Computed minimum direct gaps for crystals of three elements

The table lists the minimum direct gaps of 7 crystals of three elements, as calculated with DD-RSH-CAM in VASP. Before these calculations, the structures were relaxed with r2SCAN+D3(BJ). The mean atomic mass is derived from the chemical formula rather than from the calculations.

```
crystal,structure,minimum direct gap (eV),mean atomic mass (u)
AlH2N,P3m1,7.74,10.75
CdH6C2,P2_1/c,6.32,15.83
C8NCl4,P-1,2.84,19.38
InH2N,P3m1,3.94,32.71
Al2SeS,R3m,3.55,41.25
Bi2SeO5,Aem2,4.96,72.12
SbTeI,P3m1,1.24,125.42
```

Crystals with a higher mean atomic mass mostly have a smaller minimum direct gap. An exception is seen for Bi2SeO5 and C8NCl4: Bi2SeO5 has the higher mean atomic mass of the two (72.12 u against 19.38 u), yet its minimum direct gap is larger (4.96 eV against 2.84 eV).